## Computed minimum direct gap, electron affinity, surface energy and ionisation energy across a set of films with (100) faces

All values of minimum direct gap, electron affinity, surface energy and ionisation energy in this table come from r2SCAN calculations performed with VASP 6.6.1 on 8 films with (100) faces.

| crystal | crystal structure | film | minimum direct gap (eV) | electron affinity (eV) | surface energy (J/m²) | ionisation energy (eV) |
|---|---|---|---|---|---|---|
| BaH2(100) | Pnma | 6.6 Å | 3.26 | 1.83 | 0.4 | 4.90 |
| SiGeO4(100) | Cmmm | 12.3 Å | 3.61 | 4.82 | 1.4 | 8.44 |
| Ga2AsN(100) | Pmn2_1 | 5.4 Å | 1.53 | 4.16 | 0.8 | 5.43 |
| Cd2TeSe(100) | P4/nmm | 8.3 Å | 1.33 | 3.75 | 0.1 | 5.07 |
| In2O3(100) | C2/m | 17.4 Å | 1.28 | 5.25 | 1.0 | 6.53 |
| SiO2(100) | C222_1 | 13.0 Å | 2.62 | 4.53 | 1.9 | 7.15 |
| KAgSb2S4(100) | C2 | 6.8 Å | 1.91 | 3.05 | 0.1 | 4.96 |
| SnO2(100) | Pbcn | 9.5 Å | 1.80 | 6.59 | 1.9 | 8.29 |

There is a general tendency for the ionisation energy to be higher where the surface energy is higher. An exception is BaH2(100): its surface energy (0.4 J/m²) is higher than that of Cd2TeSe(100) (0.1 J/m²), yet its ionisation energy, 4.90 eV, is lower than that of Cd2TeSe(100) (5.07 eV). Averaged over the 4 entries that contain oxygen, the surface energy is 1.5 J/m², whereas the remaining crystals average 0.4 J/m².